The table lists the effective hole mass and effective electron mass of 13 crystals that contain strontium. All values were calculated with PBEsol in VASP 6.6.1. The crystal structures had been relaxed with PBE before these calculations.

```
crystal             hole mass (mₑ)  electron mass (mₑ)
Sr4Sb2O (I4/mmm)             0.260                0.21
SrMgCl4 (P4/mmm)             0.969                0.40
BaSrHf2O6 (Cmmm)             1.213                0.48
BaSrHfTiO6 (Pmmm)            1.223                0.64
Sr2GaAgO4 (P4/mmm)           1.261                0.27
SrCuBiSe3 (Cmcm)             1.274                0.26
SrCuBiO3 (Cmcm)              1.295                0.43
Sr4Hf3O10 (I4/mmm)           1.374                0.50
SrHfAl2O6 (P4/mmm)           1.855                0.57
SrMgF4 (P4/mmm)              2.071                0.51
SrCaMo2O8 (I-4)              2.381                2.46
BaSr3F8 (Pm-3m)              2.941                0.51
Sr3CdF8 (Pm-3m)              3.800                0.58
```

Sorting by effective electron mass roughly sorts by effective hole mass in the same direction. The match is not exact. BaSrHfTiO6 has a larger effective electron mass than Sr4Hf3O10, at 0.64 mₑ against 0.50 mₑ. Yet its effective hole mass is smaller, at 1.223 mₑ against 1.374 mₑ. BaSrHf2O6 and SrCuBiSe3 form a further exception. BaSrHf2O6 has the larger effective electron mass, 0.48 mₑ against 0.26 mₑ, yet its effective hole mass is smaller, 1.213 mₑ against 1.274 mₑ. The largest effective electron mass here is 2.46 mₑ, for SrCaMo2O8. The smallest is 0.21 mₑ, for Sr4Sb2O. The effective electron mass hardly separates SrHfAl2O6 (0.57 mₑ) from Sr3CdF8 (0.58 mₑ). The effective hole mass does, with 1.855 mₑ against 3.800 mₑ.